We calculated the elastic constant C12, shear modulus, Poisson's ratio and volume per atom of 8 crystals of two elements. The method was WC, and the program was GPAW.

| crystal | C12 (GPa) | shear modulus (GPa) | Poisson's ratio | volume per atom (Å³) |
|---|---|---|---|---|
| ZnCu (CsCl type) | 132 | 36.3 | 0.3770 | 12.40 |
| Ti3Sn (Cu3Au type) | 119 | 34.8 | 0.3715 | 17.41 |
| CdTe (wurtzite) | 35 | 13.9 | 0.3503 | 33.94 |
| HfZn (CsCl type) | 112 | 52.1 | 0.3214 | 17.35 |
| LiZn (CsCl type) | 38 | 17.2 | 0.3072 | 14.23 |
| NbAs (I4_1md) | 153 | 94.8 | 0.2720 | 17.23 |
| VZn3 (Cu3Au type) | 101 | 73.7 | 0.2675 | 13.38 |
| NbP (I4_1md) | 165 | 114.4 | 0.2616 | 15.62 |

- Of all crystals here, ZnCu has the highest Poisson's ratio. Its value is 0.3770. The lowest Poisson's ratio belongs to NbP, with 0.2616.
- The shear modulus and the Poisson's ratio tend to move in opposite ways. A higher shear modulus usually comes with a lower Poisson's ratio.
- Compare ZnCu and CdTe: shear modulus 36.3 GPa and 13.9 GPa, Poisson's ratio 0.3770 and 0.3503. Here the crystal with the higher shear modulus has the higher Poisson's ratio, against the trend.